**Crystals of space group Pmm2 that contain silicon and their densities of states near the Fermi level**

Using VASP at the r2SCAN level, we obtain the densities of states near the Fermi level for 15 crystals of space group Pmm2 that contain silicon. The table below summarizes them. All structures enter these calculations after a prior relaxation with PBE. The mean atomic mass does not come from the calculations. It follows directly from the formula.

| crystal | mean atomic mass (u) | DOS within 0.2 eV of the Fermi level (states/eV per atom) |
|---|---|---|
| Si5GeC2 | 29.6 | 0.04 |
| SiGe2C | 46.3 | 0.21 |
| CoNiSi2 | 43.4 | 0.24 |
| NiPdSiGe | 66.5 | 0.29 |
| SiPb2C | 113.6 | 0.30 |
| HfTa3Si4 | 104.2 | 0.40 |
| ZrHf3Si4 | 92.4 | 0.41 |
| HfTiSiGe | 81.8 | 0.41 |
| ZrTi3Si4 | 43.4 | 0.42 |
| ZrTa3Si4 | 93.3 | 0.42 |
| SiSn2C | 69.4 | 0.43 |
| ZrTi3Si2Ge2 | 54.5 | 0.44 |
| ZrTiTa2Si4 | 76.7 | 0.48 |
| Ti3NiSi4 | 39.3 | 0.51 |
| Ti2VMoSi4 | 44.4 | 0.55 |

Among these crystals, Ti2VMoSi4 has the highest density of states near the Fermi level, 0.55 states/eV per atom, and Si5GeC2 the lowest, 0.04 states/eV per atom. Across the table, the density of states near the Fermi level and the mean atomic mass vary without a recognizable pattern. If we separate the 4 crystals that contain carbon from the rest, their mean density of states near the Fermi level is 0.24 states/eV per atom, against 0.42 states/eV per atom for the remainder. We find no steady trend in the density of states near the Fermi level when a single element moves down its group: SiGe2C 0.21 states/eV per atom, SiSn2C 0.43 states/eV per atom, SiPb2C 0.30 states/eV per atom.